## Results for point defects in crystals that contain selenium: distance to the site's neighbours and change in volume per atom

The following table holds the distance to the site's neighbours and change in volume per atom of 8 point defects in crystals that contain selenium. All values come from calculations with PBE+D3(BJ) in VASP.

```
crystal      crystal structure                                                              defect  mean distance to neighbours (Å)  change in volume (%)
Se                      P3_221                                                             3.7% Sb                            2.674                 3.303
ZrHf2Se6                 P-3m1                                                             16.7% P                            2.604                −4.145
Sn2SeS3                   P3m1                                                             16.7% I                            3.098                 6.162
Ga2In2TeSe3               P3m1                                                             16.7% P                            2.533                −3.101
SnSe2                   P6_3mc  Bi-doped, −3% biaxial strain in the (0001) plane, cell of 24 atoms                            2.810                 0.019
ZrHfSe3S3                   Pm                                           P-doped, cell of 32 atoms                            2.740                −0.398
ZrHfTiSe6                 P3m1                                                            4.17% Br                            2.757                 0.371
WTeSe                    P-6m2                                          Nb-doped, cell of 24 atoms                            2.762                 1.049
```

The change in volume per atom and the distance to the site's neighbours tend to move together: where the change in volume per atom is larger, the distance to the site's neighbours is usually larger too. A comparison of Se with 3.7% Sb and Bi-doped SnSe2 runs against this tendency. Se with 3.7% Sb has the larger change in volume per atom of the two (3.303 % against 0.019 %), while its distance to the site's neighbours (2.674 Å) is smaller than that of Bi-doped SnSe2 (2.810 Å).